We report the formation energy, bulk modulus, Young's modulus and volume per atom of 13 crystals that contain cadmium, calculated at the MACE-MPA-0 level with MACE.

| crystal | structure | formation energy (eV/atom) | bulk modulus (GPa) | Young's modulus (GPa) | volume per atom (Å³) |
|---|---|---|---|---|---|
| ZnAl2Ga2CdO8 | C2/m | -2.12 | 178.0 | 198.5 | 10.8 |
| Nb2Cd2O7 | Fd-3m | -2.19 | 152.4 | 188.9 | 13.4 |
| Mg3Cd2O5 | Immm | -2.10 | 135.7 | 174.9 | 11.3 |
| MnCd2Re5Ge4 | Cmmm | 0.36 | 135.5 | 147.8 | 18.0 |
| MgSc4CdO8 | F-43m | -3.19 | 134.5 | 156.2 | 12.8 |
| Mn3Cd2Re3Ge4 | Cmmm | 0.21 | 114.9 | 145.5 | 17.7 |
| CdCu3Sn2O8 | Imm2 | -1.18 | 104.8 | 88.5 | 12.7 |
| CaZn2CdO4 | Amm2 | -1.77 | 92.6 | 57.0 | 15.4 |
| Mg3Cd5O8 | Pm | -1.73 | 92.5 | 74.2 | 15.0 |
| CaZn5CdFe5 | P3m1 | 0.09 | 76.1 | 97.7 | 15.8 |
| Cd2SeSO8 | C2/m | -1.29 | 50.8 | 59.1 | 14.6 |
| Mg10CdPb | P-62m | -0.03 | 36.8 | 39.4 | 23.2 |
| Ca3In3CdPb | R-3m | -0.25 | 28.6 | 30.3 | 29.1 |

A higher formation energy is, for the most part, accompanied by a larger volume per atom. Mn3Cd2Re3Ge4 and Ca3In3CdPb run counter to this tendency. The formation energy of Mn3Cd2Re3Ge4 (0.21 eV/atom) exceeds that of Ca3In3CdPb (-0.25 eV/atom), whereas the volume per atom of Mn3Cd2Re3Ge4 (17.7 Å³) is smaller than that of Ca3In3CdPb (29.1 Å³).

Likewise, CdCu3Sn2O8 exceeds CaZn2CdO4 in formation energy, with a higher value of -1.18 eV/atom against -1.77 eV/atom, whilst its volume per atom of 12.7 Å³ is smaller than the 15.4 Å³ obtained for CaZn2CdO4. Values of the formation energy range from -3.19 eV/atom for MgSc4CdO8 to 0.36 eV/atom for MnCd2Re5Ge4.